The table below lists the elastic constant C11, shear modulus and Poisson's ratio of 9 crystals that contain indium, all calculated with LDA in CP2K.

| crystal | structure | C11 (GPa) | shear modulus (GPa) | Poisson's ratio |
|---|---|---|---|---|
| InAlSb2 | P3m1 | 89.4 | 26 | 0.2797 |
| AlIn3P4 | P-4m2 | 133.2 | 37 | 0.2890 |
| AlIn2Bi3 | P3m1 | 70.8 | 19 | 0.2997 |
| AlIn2P3 | P3m1 | 133.6 | 38 | 0.2865 |
| AlGaIn2Sb4 | P-4m2 | 92.3 | 27 | 0.2754 |
| AlInAs2 | R3m | 118.1 | 34 | 0.2783 |
| In4SbP3 | P-43m | 88.2 | 29 | 0.3006 |
| Cr3InN | Pm-3m | 492.5 | 133 | 0.2852 |
| Ga2InBiO6 | P-3m1 | 241.5 | 65 | 0.3407 |

The highest Poisson's ratio belongs to Ga2InBiO6 (0.3407), the lowest Poisson's ratio to AlGaIn2Sb4 (0.2754). We looked for a trend between the Poisson's ratio and the shear modulus here and found none worth stating. The Poisson's ratio of AlIn2P3 (0.2865) is very close to that of Cr3InN (0.2852), while the shear modulus is clearly different: 38 GPa for AlIn2P3 and 133 GPa for Cr3InN.